Minimum direct gap, formation energy and lattice parameter a of crystals of space group I-42d

Below are the minimum direct gap, formation energy and lattice parameter a of 7 crystals of space group I-42d. We calculated them with WC, using GPAW 26.7.0. The mean atomic mass is not a calculated result. It follows directly from the formula.

| crystal | minimum direct gap (eV) | mean atomic mass (u) | formation energy (eV/atom) | a (Å) |
|---|---|---|---|---|
| LiBO2 | 7.37 | 12.4 | −2.449 | 4.2270 |
| Al2CO | 2.21 | 20.5 | −1.265 | 4.4252 |
| AgBO2 | 1.54 | 37.7 | −1.433 | 4.6499 |
| MgGeP2 | 1.30 | 39.7 | −0.311 | 5.7735 |
| Al2TeC | 0.63 | 48.4 | −0.171 | 5.4553 |
| AlAgS2 | 1.78 | 49.7 | −0.770 | 5.6379 |
| LiGaSe2 | 2.05 | 58.7 | −0.883 | 5.8791 |

The largest minimum direct gap belongs to LiBO2, with 7.37 eV. The smallest minimum direct gap belongs to Al2TeC, with 0.63 eV. Compare the formation energy with the minimum direct gap. In most cases the crystal whose formation energy is higher has the smaller minimum direct gap.

LiGaSe2 and AgBO2 break the pattern. With −0.883 eV/atom against −1.433 eV/atom, LiGaSe2 has the higher formation energy. Its minimum direct gap of 2.05 eV is larger than the 1.54 eV of AgBO2. 3 crystals in the table contain oxygen. Their mean minimum direct gap is 3.71 eV. The rest average 1.44 eV.